Listed here are maximum shift of a host atom and defect formation energy for 9 aluminium interstitials. They were obtained from calculations with VASP at the PBEsol level.

| crystal | crystal structure | defect | max. shift of a host atom (Å) | defect formation energy (eV) |
|---|---|---|---|---|
| AlSb | zinc blende | Al interstitial, cell of 33 atoms | 0.109 | 2.46 |
| AlIn2As3 | I-4m2 | Al interstitial, cell of 31 atoms | 0.149 | 2.65 |
| Al4GaSb2As3 | Imm2 | Al interstitial, cell of 31 atoms | 0.322 | 2.21 |
| AlN | wurtzite | Al interstitial, cell of 49 atoms | 0.906 | 9.35 |
| Al3Ga3PN5 | P3m1 | Al interstitial, cell of 37 atoms | 1.105 | 3.14 |
| GaAl3N4 | P3m1 | Al interstitial, cell of 33 atoms | 1.150 | 7.39 |
| AlInCu2Se4 | I-4 | Al interstitial, cell of 33 atoms | 1.485 | 2.31 |
| AlGa5As2N4 | P3m1 | Al interstitial, cell of 37 atoms | 1.794 | 0.31 |
| Al3BN4 | P-42m | Al interstitial, +2.4% biaxial strain in the (001) plane, cell of 33 atoms | 1.813 | 4.23 |

The largest maximum shift of a host atom in the table belongs to the Al interstitial in Al3BN4 (1.813 Å), the smallest to the Al interstitial in AlSb (0.109 Å). Within this set, the defect formation energy does not follow the maximum shift of a host atom in any evident way. For the 5 crystals in the table that contain nitrogen, the maximum shift of a host atom averages 1.354 Å. The remaining crystals average 0.516 Å.